This report covers 10 point defects in crystals that contain potassium. For each of them I calculated the distance to the site's neighbours, change in volume per atom and gap between filled and empty levels with PBE in GPAW, and the table gives the values.

\begin{tabular}{lrrrrr}
\hline
crystal & crystal structure & defect & mean distance to neighbours (Å) & change in volume (\%) & gap between filled and empty levels (eV) \\
\hline
K3SbSe4 & R3c & As-doped, cell of 32 atoms & 2.37 & -0.75 & 1.3 \\
K2IBr & P4/mmm & S-doped, cell of 32 atoms & 3.53 & -0.73 & 0.5 \\
K2PtBr4 & P4/mmm & 6.25\% Se, +2.4\% biaxial strain in the (001) plane & 2.37 & -0.65 & 0.3 \\
K4Br3Cl & Pm-3m & S-doped, cell of 32 atoms & 3.29 & -0.14 & 0.4 \\
KPt2Se3 & R-3m & Au-doped, cell of 24 atoms & 2.67 & 0.54 & 0.0 \\
KAs4ClO6 & P6/mmm & Ge-doped, cell of 36 atoms & 1.86 & 0.89 & 0.7 \\
KS & P-62m & 5.56\% Br & 3.19 & 2.11 & 0.0 \\
CsK5Cl6 & C2/m & 5.56\% Te & 3.43 & 2.56 & 0.2 \\
KBr & R-3m & 12.5\% Ba, −2.4\% biaxial strain in the (111) plane & 3.28 & 4.16 & 0.0 \\
KNaLi2Se2 & P4mm & Br-doped, cell of 24 atoms & 2.74 & 6.19 & 0.0 \\
\hline
\end{tabular}

On the whole, a smaller gap between filled and empty levels is mostly found in the crystals whose change in volume per atom is larger. I note an exception in Ge-doped KAs4ClO6 compared with K2PtBr4 with 6.25% Se: its change in volume per atom is larger (0.89 % versus -0.65 %), while its gap between filled and empty levels is larger (0.7 eV versus 0.3 eV). CsK5Cl6 with 5.56% Te and Au-doped KPt2Se3 break the tendency as well. In my results CsK5Cl6 with 5.56% Te has the larger change in volume per atom, 2.56 % against 0.54 % for Au-doped KPt2Se3, while its gap between filled and empty levels of 0.2 eV is larger than the 0.0 eV I obtained for Au-doped KPt2Se3.